In this experiment 12 crystals of space group Cm were calculated with PET-OMat-S in UPET, and their formation energy, longitudinal speed of sound, transverse speed of sound and density are set out below.

| crystal | formation energy (eV/atom) | longitudinal speed of sound (km/s) | transverse speed of sound (km/s) | density (g/cm³) |
|---|---|---|---|---|
| Pb4Se5S3 | -0.01 | 2.7 | 1.50 | 6.321 |
| Sr2Mg3CdBi2Sb2 | -0.60 | 3.4 | 1.94 | 5.322 |
| Sn4Se3S5 | -0.36 | 3.8 | 2.27 | 4.715 |
| AlGa4InAs5P | -0.34 | 4.8 | 2.78 | 4.729 |
| Al2Ga2SbAs3 | -0.33 | 4.9 | 2.85 | 4.460 |
| AlGa3SbAs2P | -0.30 | 4.9 | 2.86 | 4.564 |
| Al3Ga3As4P2 | -0.44 | 5.6 | 3.24 | 3.977 |
| HfTiSi3Ge | -0.51 | 5.8 | 3.46 | 6.701 |
| WSiGe | -0.11 | 5.9 | 3.56 | 10.831 |
| Hf2TaNb2CN4 | -1.23 | 6.1 | 3.24 | 11.489 |
| ZrTi2V2N5 | -1.44 | 7.7 | 3.68 | 6.004 |
| YSc2Al3N6 | -1.43 | 8.2 | 4.78 | 4.467 |

Of the crystals in the table, YSc2Al3N6 has the highest transverse speed of sound, at 4.78 km/s, and Pb4Se5S3 the lowest, at 1.50 km/s. Sorting the table by longitudinal speed of sound shows the transverse speed of sound increasing for the most part.

An exception is Hf2TaNb2CN4: its longitudinal speed of sound is higher than that of HfTiSi3Ge (6.1 km/s against 5.8 km/s), yet its transverse speed of sound is lower (3.24 km/s against 3.46 km/s). Averaged over the 3 crystals that contain nitrogen, the transverse speed of sound is 3.90 km/s, against 2.72 km/s for the others.